For 8 crystals of two elements I calculated the densities of states near the Fermi level with PBEsol+D3(BJ), using VASP. The results are in the table below. All structures come from an earlier relaxation with PBEsol. The mean atomic mass needs no calculation and follows directly from each formula.

| crystal | DOS within 0.2 eV of the Fermi level (states/eV per atom) | mean atomic mass (u) |
|---|---|---|
| Zn2C (Pnnm) | 0.1 | 47.59 |
| In2Te (C2/m) | 0.4 | 119.08 |
| Au2C (P4_2/mnm) | 0.7 | 135.32 |
| Ge2Sn (P-3m1) | 0.1 | 87.99 |
| In3Ag2 (C2/m) | 0.3 | 112.04 |
| BaCa (CsCl type) | 1.7 | 88.70 |
| InAu3 (Pmmn) | 0.3 | 176.43 |
| Cu2C (Pnnm) | 0.5 | 46.37 |

I looked for a link between density of states near the Fermi level and mean atomic mass here and did not find a clear one.